**Table of volume per atom and density for crystals of two elements**

Calculated volume per atom and density of 9 crystals of two elements (PBE, VASP 6.6.1). The mean atomic mass requires no calculation, only the formula.

| crystal | structure | volume per atom (Å³) | density (g/cm³) | mean atomic mass (u) |
|---|---|---|---|---|
| Hg2O | Pnnm | 19.5 | 11.87 | 139 |
| SmNb | Cmmm | 25.5 | 7.93 | 122 |
| PtP | wurtzite | 19.1 | 9.81 | 113 |
| SiTe3 | P6_3/mmc | 28.8 | 5.92 | 103 |
| Mo2Ge | P4/mmm | 20.9 | 7.00 | 88 |
| BaS | zinc blende | 44.2 | 3.18 | 85 |
| Ge5Sn | P3m1 | 26.0 | 5.13 | 80 |
| WSi4 | Ccce | 14.8 | 6.62 | 59 |
| CdF2 | CdI2 type | 17.1 | 4.88 | 50 |

On the whole, the density is higher where the mean atomic mass is higher. Compared with WSi4, BaS has the higher mean atomic mass (85 u against 59 u), yet its density of 3.18 g/cm³ is lower than the 6.62 g/cm³ of WSi4. The volume per atom of BaS is 44.2 Å³, against 14.8 Å³ for WSi4. This is why BaS is less dense than WSi4 despite its heavier atoms. The density is highest for Hg2O (11.87 g/cm³) and lowest for BaS (3.18 g/cm³).